Below are the effective hole mass and minimum direct gap of 8 crystals of space group R3c that contain oxygen, all calculated with r2SCAN using GPAW 26.7.0.

| crystal | hole mass (mₑ) | minimum direct gap (eV) |
|---|---|---|
| HfZnO3 | 2.9 | 4.269 |
| AlInO3 | 2.7 | 3.153 |
| ZnGeO3 | 2.5 | 2.353 |
| ZnSnO3 | 2.3 | 1.978 |
| MgSiO3 | 1.8 | 6.608 |
| Ag3SeNO3 | 1.5 | 1.019 |
| ScAlO3 | 1.1 | 5.345 |
| Ag3AsO3 | 1.1 | 2.356 |

Of the crystals in the table, MgSiO3 has the largest minimum direct gap, at 6.608 eV, and Ag3SeNO3 has the smallest minimum direct gap, at 1.019 eV. Knowing the minimum direct gap of a crystal in this set says little about its effective hole mass. ZnGeO3 and Ag3AsO3 have nearly the same minimum direct gap (2.353 eV and 2.356 eV) but clearly different values of the effective hole mass (2.5 mₑ and 1.1 mₑ).